Listed here are 7 crystals of space group Imm2 with their formation energy, mean nearest-neighbour distance and density. These are calculated values, obtained with PBEsol in VASP, not measurements.

| crystal | formation energy (eV/atom) | mean nearest-neighbour distance (Å) | density (g/cm³) |
|---|---|---|---|
| MnFeCo2 | 0.06 | 2.4163 | 8.575 |
| Ga2InAs2P | −0.29 | 2.4485 | 5.117 |
| TaVN2 | −1.36 | 2.1221 | 11.236 |
| MgHg4Se4S | −0.41 | 2.6005 | 7.058 |
| Mg2PbTe2Se | −0.65 | 2.7503 | 4.686 |
| Hg5Te4Se | −0.15 | 2.7547 | 7.913 |
| Zr3HfTiN5 | −1.94 | 2.2118 | 8.405 |

- The density and the mean nearest-neighbour distance tend to run in opposite directions here. Where the density is higher, the mean nearest-neighbour distance is mostly smaller.
- Hg5Te4Se and Ga2InAs2P show an exception. The density is higher for Hg5Te4Se (7.913 g/cm³, against 5.117 g/cm³ for Ga2InAs2P), yet the mean nearest-neighbour distance of Hg5Te4Se is larger: 2.7547 Å against 2.4485 Å.
- Among these crystals the density is highest for TaVN2 and lowest for Mg2PbTe2Se, with values of 11.236 g/cm³ and 4.686 g/cm³.